Here are 18 cadmium-doped crystals, with their change in volume per atom and maximum gap near the Fermi level as calculated with PBEsol using the unnamed plane-wave code.

```
crystal     crystal structure                                                                defect  change in volume (%)  max. gap near the Fermi level (eV)
AlGa3In4N8                 Cm                                            Cd-doped, cell of 32 atoms                   0.0                                 0.5
MgHgS2                     Cm                                            Cd-doped, cell of 32 atoms                   0.6                                 1.0
CaGa2O4                spinel                                            Cd-doped, cell of 28 atoms                  -0.6                                 2.5
Sc5GaN6                  C2/m                                            Cd-doped, cell of 24 atoms                   1.4                                 0.9
Sc2GaInN4                R-3m                                            Cd-doped, cell of 32 atoms                   2.0                                 1.7
Y2O3                    P-3m1                                            Cd-doped, cell of 45 atoms                   0.5                                 3.8
Al2InP3                  P3m1  Cd-doped, −2.4% biaxial strain in the (0001) plane, cell of 24 atoms                   0.5                                 0.8
ZnS                    P6_3mc                                            Cd-doped, cell of 48 atoms                   1.1                                 2.0
YSc2Ga2N5                R-3m                                            Cd-doped, cell of 30 atoms                   2.2                                 1.1
Li2AlGaO4              C222_1                                            Cd-doped, cell of 32 atoms                   4.7                                 3.1
Sc4C3                   I-43d                                            Cd-doped, cell of 28 atoms                   0.2                                 0.3
MgInAg2F7                Imma                                            Cd-doped, cell of 44 atoms                  -0.8                                 1.4
Ba2In2O5                 Ima2                                            Cd-doped, cell of 36 atoms                   0.2                                 1.0
NaLi4F5                I4/mmm                                            Cd-doped, cell of 50 atoms                   6.1                                 4.9
AlGaAg2S4                 I-4                                            Cd-doped, cell of 40 atoms                   1.1                                 1.3
GaInF6                    R-3                                            Cd-doped, cell of 32 atoms                   0.1                                 4.1
Mg2GeO4                spinel                                            Cd-doped, cell of 56 atoms                   1.5                                 2.7
ZnTe                   P6_422                                            Cd-doped, cell of 24 atoms                   1.7                                 0.4
```

In this table, maximum gap near the Fermi level and change in volume per atom show no clear relation to each other. Split the table in two. The 3 crystals that contain fluorine average 3.5 eV in maximum gap near the Fermi level, the remainder 1.5 eV.